**Calculated electron affinity, band gap, surface energy and ionisation energy for films that contain oxygen**

This table covers 15 films that contain oxygen. It shows electron affinity, band gap, surface energy and ionisation energy. These were computed with PBEsol, using VASP 6.6.1.

\begin{tabular}{lrrrrrr}
\hline
crystal & crystal structure & film & electron affinity (eV) & band gap (eV) & surface energy (J/m²) & ionisation energy (eV) \\
\hline
MgZr2O5(001) & Cmcm & 5.2 Å & 2.0 & 3.50 & 1.7 & 5.48 \\
LaCuSeO(100) & P4/nmm & 8.0 Å & 2.3 & 1.40 & 0.8 & 3.69 \\
RbAuO2(100) & Cmcm & 9.4 Å & 2.5 & 1.08 & 0.2 & 3.58 \\
YScO3(11-20) & R3c & 5.5 Å & 2.5 & 3.45 & 1.3 & 5.98 \\
TeO2(010) & P2\_12\_12\_1 & 4.9 Å & 2.7 & 2.99 & 0.4 & 5.65 \\
Mg3Zn2O5(110) & I4/mmm & 6.4 Å & 3.0 & 1.73 & 0.9 & 4.72 \\
Al2CO(11-20) & P-6m2 & 5.2 Å & 3.1 & 1.78 & 1.4 & 4.90 \\
MgZn3O4(100) & Imm2 & 3.5 Å & 3.9 & 1.63 & 1.1 & 5.50 \\
HfTiO4(110) & C2/m & 10.9 Å & 4.1 & 3.24 & 0.7 & 7.30 \\
KTcO4(001) & I4\_1/a & 6.3 Å & 4.1 & 3.47 & 0.1 & 7.59 \\
AlInO3(100) & C2/m & 6.3 Å & 4.2 & 2.62 & 0.5 & 6.79 \\
Zn3CdO4(010) & Cm & 8.3 Å & 4.9 & 0.97 & 0.9 & 5.92 \\
In2O3(110) & C2/m & 9.5 Å & 5.1 & 0.93 & 1.3 & 6.02 \\
ZnGeO3(11-20) & R3c & 7.5 Å & 5.7 & 1.19 & 1.2 & 6.90 \\
WTeO6(10-10) & R-3 & 4.4 Å & 7.6 & 1.12 & 0.7 & 8.74 \\
\hline
\end{tabular}

Ionisation energy does not tell us much about surface energy here. There is no clear pattern.